A comparison of band gaps among crystals that contain zirconium

The entries of the following table give the band gaps of 11 crystals that contain zirconium, as computed with HSE06 in VASP 6.6.1. Structural relaxation had been carried out with PBE+D3(BJ) before the properties were calculated. Of the quantities in the table, the mean atomic mass is the one that follows from the formula rather than from a calculation.

| crystal | band gap (eV) | mean atomic mass (u) |
|---|---|---|
| ZrHfCl8 (P-1) | 4.90 | 55 |
| ZrI4 (P2/c) | 2.58 | 120 |
| ZrTiI8 (C2) | 1.88 | 115 |
| ZrHfS4 (C2/m) | 1.50 | 66 |
| ZrHf3Se4S4 (Pm) | 1.02 | 89 |
| Zr2HfSnS8 (P2/m) | 0.84 | 61 |
| ZrHf2Se6 (P-31m) | 0.84 | 102 |
| Zr5Se9S (P3m1) | 0.68 | 80 |
| ZrWTe2S2 (P-6m2) | 0.00 | 99 |
| ZrHfTiTe6 (R3) | 0.00 | 120 |
| ZrAg2WS4 (P3m1) | 0.00 | 77 |

Averaged over the 6 crystals that contain sulfur, the band gap is 0.67 eV, compared with 2.04 eV for the others. Within this set, the band gap of a crystal gives little indication of its mean atomic mass.